Point defects in crystals that contain scandium: maximum shift of a host atom, outward shift of the neighbours and defect formation energy

Table contents: maximum shift of a host atom, outward shift of the neighbours and defect formation energy of 10 point defects in crystals that contain scandium, from PBE calculations performed with Quantum ESPRESSO 7.5.

```
crystal    crystal structure                                            defect  max. shift of a host atom (Å)  mean outward shift of neighbours (Å)  defect formation energy (eV)
LiScSn          half-Heusler               Sn-on-Sc antisite, cell of 24 atoms                           0.11                                  -0.1                         1.314
ScAuGe                P6_3mc                      Ge vacancy, cell of 35 atoms                           0.26                                  -0.1                         2.056
Sc2InN3                P-3m1               Sc-on-In antisite, cell of 36 atoms                           0.07                                   0.0                        -4.301
YSc2N3                 P-3m1  Y-on-Sc antisite (site 2 of 3), cell of 36 atoms                           0.07                                   0.1                         0.680
YSc4N5                  Immm  Y-on-Sc antisite (site 1 of 2), cell of 30 atoms                           0.07                                   0.1                         0.643
ScHO2                   Pnma                       H vacancy, cell of 31 atoms                           0.09                                   0.1                         3.007
Sc7InN8                 Cmmm         N vacancy (site 4 of 4), cell of 31 atoms                           0.11                                   0.1                         3.551
Ba2ScTaO6             P4/mmm        O vacancy (next to 2 Sc), cell of 29 atoms                           0.17                                   0.1                         5.384
ScTaO4                  Cmmm               Sc-on-Ta antisite, cell of 24 atoms                           0.13                                   0.1                         3.221
ScGaN2                  Pmmn                      Ga vacancy, cell of 31 atoms                           0.18                                   0.1                         5.065
```

A larger maximum shift of a host atom is mostly accompanied by a higher defect formation energy. Compared with the N vacancy in Sc7InN8, the Ge vacancy in ScAuGe has a larger maximum shift of a host atom (0.26 Å against 0.11 Å), while its defect formation energy is lower (2.056 eV against 3.551 eV).

Only neutral defects are considered. Atoms added or removed are taken from or returned to the pure elements.